Crystals that contain silicon: elastic constant C12, elastic constant C44, Fermi velocity and minimum optical phonon frequency

For 7 crystals that contain silicon, the table gives the elastic constant C12, elastic constant C44, Fermi velocity and minimum optical phonon frequency as PBEsol calculations in CP2K yield them.

<table>
<tr><th>crystal</th><th>C12 (GPa)</th><th>C44 (GPa)</th><th>mean Fermi velocity (×10⁵ m/s)</th><th>min. optical phonon at Γ (cm⁻¹)</th></tr>
<tr><td>TiCoSi (half-Heusler)</td><td>130.4</td><td>45.48</td><td>1.52</td><td>220.4</td></tr>
<tr><td>PtMoSi (half-Heusler)</td><td>200.8</td><td>12.11</td><td>2.52</td><td>224.4</td></tr>
<tr><td>VMoSi (half-Heusler)</td><td>168.7</td><td>30.35</td><td>3.31</td><td>176.7</td></tr>
<tr><td>MoSiC2 (P3m1)</td><td>146.0</td><td>76.71</td><td>3.62</td><td>155.3</td></tr>
<tr><td>W2SiB (P-6m2)</td><td>253.3</td><td>202.62</td><td>3.78</td><td>149.1</td></tr>
<tr><td>SiPb3 (P3m1)</td><td>25.5</td><td>6.34</td><td>4.95</td><td>11.4</td></tr>
<tr><td>SiPb3 (P-4m2)</td><td>25.6</td><td>8.01</td><td>6.28</td><td>10.9</td></tr>
</table>

TiCoSi has the lowest Fermi velocity of the set and SiPb3 (P-4m2) the highest, with 1.52 ×10⁵ m/s and 6.28 ×10⁵ m/s. The Fermi velocity and the minimum optical phonon frequency mostly move in opposite directions in this table. One exception involves PtMoSi and TiCoSi. Although PtMoSi has the higher Fermi velocity, with 2.52 ×10⁵ m/s against 1.52 ×10⁵ m/s, its minimum optical phonon frequency of 224.4 cm⁻¹ is higher than that of TiCoSi, 220.4 cm⁻¹.